Calculated band gap and formation energy of crystals of space group R3m that contain oxygen

We begin with a table of 19 crystals of space group R3m that contain oxygen and their band gap and formation energy. The values come from calculations with PBEsol, carried out in GPAW 26.7.0. The column with the mean atomic mass is not calculated. Its values follow from the formula of each crystal.

| crystal | band gap (eV) | formation energy (eV/atom) | mean atomic mass (u) |
|---|---|---|---|
| Zr2SnPbO6 | 2.55 | −2.544 | 60.44 |
| ScInO3 | 2.26 | −2.553 | 41.55 |
| SrHfO2 | 0.42 | −2.437 | 74.53 |
| Ti2GeSnO8 | 3.67 | −2.198 | 34.59 |
| HfSi3O8 | 4.56 | −2.815 | 32.56 |
| BaSrZr2O6 | 3.26 | −3.359 | 50.34 |
| AgNO3 | 1.44 | −0.287 | 33.97 |
| YAgTeO | 0.00 | −1.420 | 85.09 |
| ZrSi3O8 | 4.64 | −2.826 | 25.29 |
| ScFeO3 | 0.00 | −2.051 | 29.76 |
| SiGeSn2O8 | 2.36 | −1.662 | 38.84 |
| CaZr2PbO6 | 3.59 | −2.902 | 52.57 |
| HfPbO2 | 0.00 | −1.887 | 104.42 |
| HfSnNO | 0.00 | −1.565 | 81.80 |
| MgIr4O8 | 0.00 | −0.694 | 70.86 |
| CsRb7O4 | 0.55 | −0.965 | 66.27 |
| Cs3Rb5O4 | 0.56 | −0.994 | 74.17 |
| FeSbO3 | 0.00 | −1.167 | 45.12 |
| MgSnO3 | 1.16 | −1.982 | 38.20 |

Of all the crystals listed, AgNO3 has the highest formation energy, at −0.287 eV/atom. The lowest formation energy belongs to BaSrZr2O6, at −3.359 eV/atom. If we compare the formation energy with the band gap, we see a general tendency for a higher formation energy to come with a smaller band gap.

The tendency is not without exceptions. Compare AgNO3 with ScFeO3: the formation energy of AgNO3, −0.287 eV/atom, is higher than the −2.051 eV/atom of ScFeO3, and yet the band gap of AgNO3, 1.44 eV, is larger than that of ScFeO3, 0.00 eV. Likewise, SiGeSn2O8 has a higher formation energy than SrHfO2 (−1.662 eV/atom and −2.437 eV/atom), and still its band gap is larger, at 2.36 eV for SiGeSn2O8 and 0.42 eV for SrHfO2. If we take the 4 crystals that contain zirconium, their mean formation energy is −2.908 eV/atom. For the remaining crystals it is −1.645 eV/atom.